Table of volume per atom and minimum direct gap, crystals that contain silicon

Below are volume per atom and minimum direct gap of 9 crystals that contain silicon. The values come from r2SCAN calculations run in VASP 6.6.1.

| crystal | volume per atom (Å³) | minimum direct gap (eV) |
|---|---|---|
| GeSiC2 (P6_3mc) | 11.189 | 4.055 |
| WSi2 (P6_422) | 13.354 | 0.846 |
| MnSiO3 (R-3) | 9.461 | 3.586 |
| Si5Ge11 (P3m1) | 21.827 | 0.432 |
| Cu2HgSiTe3Se (Cm) | 26.614 | 0.241 |
| V4Co4Si3Sn (P-43m) | 13.722 | 1.097 |
| Si15Ge (Amm2) | 20.261 | 0.891 |
| KSiAsO (R3m) | 32.110 | 0.944 |
| HfSi4C5 (R3m) | 11.400 | 1.427 |

A larger volume per atom generally goes with a smaller minimum direct gap, though not in every case. KSiAsO and WSi2 go against this tendency. KSiAsO has the larger volume per atom (32.110 Å³ against 13.354 Å³), yet its minimum direct gap is larger: 0.944 eV against 0.846 eV.